**Table of mean nearest-neighbour distance and band gap for crystals that contain nitrogen**

Listed below are the calculated mean nearest-neighbour distance and band gap of 13 crystals that contain nitrogen. All values come from vdW-DF3-opt1 calculations carried out in Quantum ESPRESSO.

\begin{tabular}{lrr}
\hline
crystal & mean nearest-neighbour distance (Å) & band gap (eV) \\
\hline
GaInAsN (Pmc2\_1) & 2.149 & 0.000 \\
ZnGaNO (Pmc2\_1) & 1.921 & 1.187 \\
HfN (rock salt) & 2.252 & 0.000 \\
ZrZnN2 (P3m1) & 2.031 & 2.066 \\
GaN (rock salt) & 2.118 & 0.271 \\
Mg2PN3 (Cmc2\_1) & 1.787 & 3.677 \\
Al2PN (P3m1) & 2.034 & 0.000 \\
AlBN2 (Pmc2\_1) & 1.663 & 4.093 \\
GaN (wurtzite) & 1.951 & 1.779 \\
BN (Fmm2) & 1.449 & 3.354 \\
AlGa3Bi3N (Pmm2) & 2.490 & 0.000 \\
H5C5N3O (P-1) & 1.161 & 2.051 \\
BaPbNCl (Pmm2) & 2.604 & 0.000 \\
\hline
\end{tabular}

The band gap broadly runs against the mean nearest-neighbour distance: where the mean nearest-neighbour distance is larger, the band gap is mostly smaller. The tendency does not hold for every pair. For Mg2PN3, the mean nearest-neighbour distance is larger than for H5C5N3O (1.787 Å and 1.161 Å), but the band gap is larger (3.677 eV and 2.051 eV). Similarly, ZrZnN2 and ZnGaNO do not conform. The mean nearest-neighbour distance of ZrZnN2, 2.031 Å, is larger than the 1.921 Å of ZnGaNO. Even so, the band gap of ZrZnN2 (2.066 eV) is larger than that of ZnGaNO (1.187 eV).